What follows is a table of density of states near the Fermi level, density and formation energy for 16 crystals of space group C2/m that contain nickel, computed with VASP at the r2SCAN level.

```
crystal,DOS within 0.2 eV of the Fermi level (states/eV per atom),density (g/cm³),formation energy (eV/atom)
Al3Ni2Cu3,0.313,6.607,-0.30
NiCuPd2Sn4,0.443,8.860,-0.30
Al2Ni,0.375,4.707,-0.29
In2Ni3Sn2,0.428,8.579,-0.19
Ni3Sn4,0.398,8.690,-0.18
In2Ni3Sb2,0.388,8.542,-0.17
Al5Ni,0.358,3.696,-0.15
Ni3Sn2Sb2,0.389,8.605,-0.15
CoNiAu2Sn4,0.479,10.537,-0.13
Ni3Sn2Bi2,0.431,10.233,-0.01
Mg4Ni3,0.601,4.088,-0.01
NiCu6,0.399,9.242,0.01
Ni2Cu5,0.490,9.280,0.03
Ni2Cu3,0.724,9.302,0.04
NiRuMo,1.002,10.640,0.11
CoNiRu,1.149,10.257,0.14
```

As a rule, though not without exceptions, the crystals whose density of states near the Fermi level is higher are also those whose formation energy is higher. Set against Al5Ni, NiCuPd2Sn4 breaks the pattern: with 0.443 states/eV per atom its density of states near the Fermi level is higher than the 0.358 states/eV per atom of Al5Ni, but with -0.30 eV/atom its formation energy is lower than the -0.15 eV/atom of Al5Ni. Splitting the table into the 3 crystals that contain aluminium and all others gives mean formation energies of -0.25 eV/atom and -0.06 eV/atom, respectively.